The values below are calculated with PBEsol in GPAW 26.7.0 and cover the band gap and formation energy of 12 crystals of space group I-42d. The mean atomic mass follows from the formula alone and is not a result of the calculations.

```
crystal  mean atomic mass (u)  band gap (eV)  formation energy (eV/atom)
TlAgSe2                 117.5          0.000                      -0.156
GaAuS2                   82.7          0.000                      -0.377
KInS2                    54.5          1.900                      -0.941
MgCdSe2                  73.7          1.495                      -0.888
CsInS2                   78.0          1.900                      -0.958
ZnCl2                    45.4          4.024                      -1.186
LiInS2                   46.5          2.165                      -0.955
MgSiP2                   28.6          1.145                      -0.418
NaInS2                   50.5          1.955                      -0.879
InAlN2                   42.5          1.365                      -0.702
GeSn2N4                  52.3          0.760                       0.101
RbInS2                   66.1          1.850                      -0.940
```

A higher formation energy largely goes together with a smaller band gap, though not for every pair of crystals. Compared with RbInS2, NaInS2 has a higher formation energy (-0.879 eV/atom against -0.940 eV/atom) but a larger band gap (1.955 eV against 1.850 eV), contrary to the trend.

Band gaps calculated with PBEsol are usually smaller than measured ones.